### Point defects in crystals that contain molybdenum: calculated outward shift of the neighbours, maximum shift of a host atom, density of states near the Fermi level and defect formation energy

Below are 13 point defects in crystals that contain molybdenum. For each one, VASP 6.6.1 calculations at the PBEsol level give the outward shift of the neighbours, maximum shift of a host atom, density of states near the Fermi level and defect formation energy shown.

\begin{tabular}{lrrrrrr}
\hline
crystal & crystal structure & defect & mean outward shift of neighbours (Å) & max. shift of a host atom (Å) & DOS within 0.4 eV of the Fermi level (states/eV per atom) & defect formation energy (eV) \\
\hline
W3MoSi8 & P2/m & W-on-Si antisite (site 3 of 4), cell of 24 atoms & 0.0 & 0.093 & 0.3 & 4.009 \\
WMoSi4 & C2/m & Mo-on-W antisite, cell of 36 atoms & 0.0 & 0.004 & 0.1 & -0.472 \\
MoN & P6\_3mc & Mo vacancy (site 1 of 2), cell of 31 atoms & 0.0 & 0.127 & 0.4 & 1.407 \\
TiMo3CN3 & P3m1 & Mo vacancy (site 3 of 3), cell of 31 atoms & 0.0 & 0.074 & 0.4 & 2.684 \\
HfMoCN & P-6 & Mo-on-Hf antisite (3-fold site), cell of 36 atoms & -0.1 & 0.106 & 0.3 & 1.741 \\
Ti2NbAl12Mo & Pmmm & Mo-on-Al antisite (site 6 of 6), cell of 32 atoms & 0.0 & 0.092 & 0.4 & 1.587 \\
AlGaMo6 & Pm-3 & Ga vacancy, cell of 31 atoms & 0.0 & 0.050 & 0.5 & 3.773 \\
Hf2NbMoN4 & P-6m2 & N vacancy (next to 3 Hf and 3 Nb), cell of 31 atoms & 0.0 & 0.044 & 0.5 & 3.349 \\
TaWMoSi6 & Cm & Ta-on-Si antisite (next to 3 Mo, 5 Si and 2 Ta), cell of 27 atoms & 0.0 & 0.081 & 0.2 & 2.280 \\
IrMoO5 & Amm2 & Ir vacancy, cell of 27 atoms & 0.1 & 0.233 & 0.3 & 2.160 \\
TiAl4Mo & Amm2 & Ti vacancy, −1\% biaxial strain in the (010) plane, cell of 35 atoms & 0.0 & 0.187 & 0.6 & 1.859 \\
TaMoCN & P-6m2 & Mo-on-Ta antisite (next to 6 N), cell of 32 atoms & 0.0 & 0.045 & 0.4 & 0.829 \\
Ti2NbMoN4 & P3m1 & Nb-on-Ti antisite (site 1 of 2), cell of 32 atoms & 0.0 & 0.035 & 0.5 & 0.655 \\
\hline
\end{tabular}

Knowing the defect formation energy of a crystal here tells you little about its maximum shift of a host atom. The Ir vacancy in IrMoO5 has the largest maximum shift of a host atom in the table, 0.233 Å, and the Mo-on-W antisite in WMoSi4 has the smallest, 0.004 Å.